Table of maximum zone-centre phonon frequency without LO shift and density for crystals of space group R-3m

Calculations with PBEsol in VASP gave the maximum zone-centre phonon frequency without LO shift and density of 11 crystals of space group R-3m, which are collected in the table below.

| crystal | max. phonon at Γ, no LO shift (cm⁻¹) | density (g/cm³) |
|---|---|---|
| CaPbTe2 | 175.9 | 6.39 |
| Li3Al2 | 397.4 | 1.56 |
| ZrMoN2 | 551.8 | 8.29 |
| Pb2TeSe | 122.9 | 8.36 |
| NiAg | 249.1 | 10.22 |
| MgZnSe2 | 269.7 | 5.32 |
| BAs | 856.1 | 5.16 |
| KAsF6 | 664.5 | 3.28 |
| AuBiS2 | 251.5 | 9.37 |
| Al3Ag | 316.2 | 4.82 |
| NaCu3O2 | 663.0 | 4.75 |

The density ranged from 1.56 g/cm³ for Li3Al2 to 10.22 g/cm³ for NiAg. The maximum zone-centre phonon frequency without LO shift and the density generally moved in opposite directions: a higher maximum zone-centre phonon frequency without LO shift mostly went with a lower density. Compared with Li3Al2, BAs had a higher maximum zone-centre phonon frequency without LO shift, 856.1 cm⁻¹ against 397.4 cm⁻¹, and yet a higher density, 5.16 g/cm³ against 1.56 g/cm³, contrary to the tendency. A further exception was ZrMoN2: its maximum zone-centre phonon frequency without LO shift of 551.8 cm⁻¹ was higher than that of MgZnSe2 (269.7 cm⁻¹), yet its density (8.29 g/cm³) was higher than the 5.32 g/cm³ found for MgZnSe2.